## Results for elastic constant C12 and minimum direct gap of crystals that contain sulfur

Calculated values of the elastic constant C12 and minimum direct gap are given below for 12 crystals that contain sulfur. They were obtained with RPBE, using SIESTA 5.4.2.

```
crystal       structure  C12 (GPa)  minimum direct gap (eV)
Mg2SeS            P-4m2      23.98                    2.900
Cd2TeS              R3m      25.16                    0.156
Mg2TeS              R3m      25.63                    1.571
Cd2SeS            P-4m2      28.54                    0.912
Zn2SeS            P-4m2      29.54                    1.717
CdS         zinc blende      38.54                    1.245
ZnCdSeS             R3m      38.75                    1.284
MgCd3Se2S2         P3m1      40.40                    1.224
CdPb2S3           P-3m1      41.05                    1.006
MgZnSeS             R3m      41.20                    2.041
ZnHgSeS             R3m      43.66                    0.436
Hf2SN2         P6_3/mmc     153.86                    2.006
```

For these crystals, knowledge of the minimum direct gap gives no clear indication of the elastic constant C12. Although MgZnSeS and Hf2SN2 hardly differ in the minimum direct gap, at 2.041 eV and 2.006 eV, a clear difference is seen in the elastic constant C12, at 41.20 GPa and 153.86 GPa.